Calculations with PET-OMat-S+D3(BJ) in UPET were performed for 8 selenium-doped crystals, and the resulting change in volume per atom and distance to the site's neighbours are collected in the table below.

| crystal | crystal structure | defect | change in volume (%) | mean distance to neighbours (Å) |
|---|---|---|---|---|
| Si3N4 | I-43d | Se-doped, cell of 28 atoms | 5.529 | 2.180 |
| GaAl3N4 | P-43m | Se-doped, cell of 32 atoms | 4.428 | 2.302 |
| ZnS | P6_3mc | Se-doped, cell of 48 atoms | 0.650 | 2.423 |
| SnO2 | P4_2/mnm | Se-doped, cell of 24 atoms | 5.836 | 2.481 |
| GaAs | zinc blende | Se-doped, cell of 32 atoms | 0.720 | 2.569 |
| BiTeCl | P6_3mc | Se-doped, cell of 24 atoms | −1.351 | 2.980 |
| Sr2CrClO4 | Pbcm | Se-doped, cell of 32 atoms | −0.186 | 3.538 |
| K3Bi | P6_3/mmc | Se-doped, cell of 24 atoms | −2.357 | 3.760 |

A larger change in volume per atom tends to go with a smaller distance to the site's neighbours in this table. Se-doped SnO2 and Se-doped GaAl3N4 run against this tendency. Although Se-doped SnO2 has the larger change in volume per atom (5.836 %, compared with 4.428 % for Se-doped GaAl3N4), its distance to the site's neighbours of 2.481 Å is larger than the 2.302 Å of Se-doped GaAl3N4. Of the crystals listed, Se-doped K3Bi has the largest distance to the site's neighbours, at 3.760 Å, and Se-doped Si3N4 the smallest, at 2.180 Å.